Crystals of the NiAs type: calculated Poisson's ratio, bulk modulus and lattice parameter c

We report the Poisson's ratio, bulk modulus and lattice parameter c of 6 crystals of the NiAs type, calculated at the rev-vdW-DF2 level with CP2K. Unlike the other columns, the mean atomic mass follows from the composition.

| crystal | mean atomic mass (u) | Poisson's ratio | bulk modulus (GPa) | c (Å) |
|---|---|---|---|---|
| NbN | 53.5 | 0.25 | 312.2 | 5.872 |
| PbS | 119.6 | 0.29 | 50.7 | 7.458 |
| PtPb | 201.1 | 0.35 | 92.4 | 5.559 |
| IrPb | 199.7 | 0.35 | 117.8 | 5.574 |
| PdPb | 156.8 | 0.37 | 78.5 | 5.605 |
| InN | 64.4 | 0.40 | 148.5 | 5.723 |

Crystals with a larger lattice parameter c tend to have a lower mean atomic mass. The trend does not hold for PbS and NbN. Although PbS has the larger lattice parameter c (7.458 Å versus 5.872 Å), its mean atomic mass of 119.6 u is higher than the 53.5 u of NbN. In this set, the lattice parameter c spans 5.559 Å (PtPb) to 7.458 Å (PbS).